# Values of effective hole mass and effective electron mass in crystals that contain arsenic

For 7 crystals that contain arsenic, the effective hole mass and effective electron mass given below were calculated with PBEsol+D3(BJ) using VASP.

```
crystal     structure  hole mass (mₑ)  electron mass (mₑ)
Mg2AsN3        Cmc2_1            1.27               0.279
Al4AsP3         P-43m            0.32               0.287
Al4As3P         P-43m            0.26               0.290
Al4As3P          Amm2            0.26               0.293
Al4SbAs3        P-43m            0.21               0.164
AlGa2As3       P6_3mc            0.16               0.065
Al2In4As5P       P3m1            0.12               0.046
```

The effective hole mass and the effective electron mass tend to rise together in this table. Take Mg2AsN3 and Al4As3P (Amm2). The effective hole mass of Mg2AsN3 is larger, 1.27 mₑ against 0.26 mₑ, but its effective electron mass, 0.279 mₑ, is smaller than that of Al4As3P (Amm2), 0.293 mₑ.